## Computed maximum gap near the Fermi level and maximum atomic spin moment of point defects in crystals that contain oxygen

This table holds 9 point defects in crystals that contain oxygen. Its columns give the maximum gap near the Fermi level and maximum atomic spin moment. All values came from PBEsol calculations in the unnamed code.

| crystal | crystal structure | defect | max. gap near the Fermi level (eV) | max. spin moment of an atom (μB) |
|---|---|---|---|---|
| Ba2NbGaO6 | P4/mmm | Nb vacancy, cell of 39 atoms | 2.330 | 0.48 |
| CaCdC2O6 | R-3 | Ag-doped, cell of 40 atoms | 2.936 | 0.37 |
| Li2TaNbO6 | R3 | Ti-doped, cell of 40 atoms | 3.360 | 0.14 |
| SrTiO3 | I4/mcm | Gd-doped, cell of 40 atoms | 1.759 | 6.49 |
| GdBi2ClO4 | P4/mmm | 12.5% Sn, −3% biaxial strain in the (001) plane | 0.391 | 6.80 |
| HfO2 | P4_2/nmc | Gd-doped, cell of 24 atoms | 3.290 | 6.68 |
| MgSiO3 | R-3 | In-doped, cell of 40 atoms | 4.756 | 0.09 |
| ZrO2 | P2_1/c | Zn-doped, cell of 24 atoms | 3.511 | 0.43 |
| Bi2SeO2 | I4/mmm | Gd-doped, cell of 25 atoms | 0.871 | 6.78 |

A larger maximum gap near the Fermi level generally went with a smaller maximum atomic spin moment. This was a tendency, not a strict rule. Gd-doped HfO2 went against this. Its maximum gap near the Fermi level was larger than that of the Nb vacancy in Ba2NbGaO6 (3.290 eV against 2.330 eV). Yet its maximum atomic spin moment was larger: 6.68 μB against 0.48 μB.